The table lists the densities of 11 crystals of two elements, calculated with PW91 in SIESTA 5.4.2. The column of mean atomic mass is determined by the formula, not by the calculations.

| crystal | mean atomic mass (u) | density (g/cm³) |
|---|---|---|
| NiSi (P2_13) | 43.39 | 6.2 |
| V2O5 (I4/mmm) | 25.98 | 2.8 |
| AlP2 (P6/mmm) | 29.64 | 3.0 |
| FeCo (CsCl type) | 57.39 | 8.2 |
| ZrTe (NiAs type) | 109.41 | 7.4 |
| Ca2Sb (I4/mmm) | 67.31 | 3.5 |
| ReW (CsCl type) | 185.03 | 19.6 |
| TiRu (CsCl type) | 74.47 | 8.4 |
| AlN (wurtzite) | 20.49 | 3.2 |
| PtRh (P4/mmm) | 149.00 | 16.6 |
| YZn (CsCl type) | 77.14 | 5.7 |

The mean atomic mass mostly increases together with the density. FeCo departs from this trend. Its density is higher than that of YZn (8.2 g/cm³ against 5.7 g/cm³), yet its mean atomic mass is lower (57.39 u against 77.14 u). The volume per atom of YZn, 22.5 Å³, exceeds that of FeCo, 11.6 Å³. This accounts for the lower density of YZn, even though its atoms are heavier. A further exception involves NiSi and Ca2Sb: NiSi has the higher density (6.2 g/cm³ against 3.5 g/cm³ for Ca2Sb), while its mean atomic mass (43.39 u) is lower than that of Ca2Sb (67.31 u). Ca2Sb is less dense than NiSi although its atoms are heavier, because they take up more room (31.7 Å³ per atom against 11.6 Å³).